# A comparison of elastic constant C13 and volume per atom in crystals of space group P-4m2 that contain cobalt

For each of 8 crystals of space group P-4m2 that contain cobalt, the elastic constant C13 and volume per atom given in the table were obtained from PET-OMat-S calculations carried out with UPET.

\begin{tabular}{lrr}
\hline
crystal & C13 (GPa) & volume per atom (Å³) \\
\hline
CdCo3O4 & 107.9 & 13.322 \\
Co3Ni3Ru2 & 139.8 & 11.675 \\
Mn3Co3Sn2 & 104.1 & 14.032 \\
Na2FeCoAs2 & 28.9 & 17.801 \\
MnCo2Ni4Pd & 122.8 & 11.603 \\
Li2TiCoAs2 & 30.3 & 15.977 \\
Mn3Al2Co3 & 96.9 & 12.201 \\
FeCo3Ni3Ru & 146.7 & 11.358 \\
\hline
\end{tabular}

Na2FeCoAs2 shows the largest volume per atom in the set, 17.801 Å³, while the smallest volume per atom, 11.358 Å³, is found for FeCo3Ni3Ru. In the majority of cases, the crystals of larger volume per atom are those of lower elastic constant C13. One departure from the trend concerns CdCo3O4 and Mn3Al2Co3. With 13.322 Å³ against 12.201 Å³, CdCo3O4 has the larger volume per atom, but its elastic constant C13 (107.9 GPa) is higher than that of Mn3Al2Co3 (96.9 GPa). The 3 crystals that contain nickel have a mean volume per atom of 11.545 Å³, compared with 14.667 Å³ for the remaining ones. Whether all of these crystals can actually be made is not shown by calculations of this kind, and some of them exist only on paper.